**Band gap and electron affinity of films that contain silicon**

The table below lists band gap and electron affinity for 12 films that contain silicon. All values were calculated with PBE in CP2K 2026.2. The crystal structures had been relaxed beforehand with PBEsol, a different method from the one used here.

```
crystal         crystal structure                              film  band gap (eV)  electron affinity (eV)
SiC(10-10)               wurtzite                  16.0 Å, H-capped            2.6                   2.325
Si2GeSn(11-20)               P3m1                   6.1 Å, H-capped            2.0                   2.881
Y2Si3N4O3(100)            P-42_1m                            11.4 Å            1.6                   2.946
SiGe(100)                   I-4m2                   7.9 Å, H-capped            1.2                   3.397
Si4H(111)                       –  13 Å, H-capped, H at the surface            1.1                   3.669
SiGe5(010)                   Imm2                  18.0 Å, H-capped            0.6                   3.795
ZnSiN2(11-20)                 R3m                             6.1 Å            1.5                   4.167
Si6Ge3C(010)                   Cm                             3.8 Å            0.7                   4.303
SiO2(001)                P4_32_12                             7.0 Å            3.5                   4.622
SiGeO4(010)                    Pc                             7.1 Å            3.0                   4.993
Zn2SiO4(110)                I-42d                             7.5 Å            2.4                   5.281
TiSiO4(100)                Pmn2_1                             4.2 Å            0.5                   6.154
```

For band gap, SiO2(001) is at the top with 3.5 eV. TiSiO4(100) is at the bottom with 0.5 eV. Sorting by electron affinity doesn't bring the band gap into any clear order.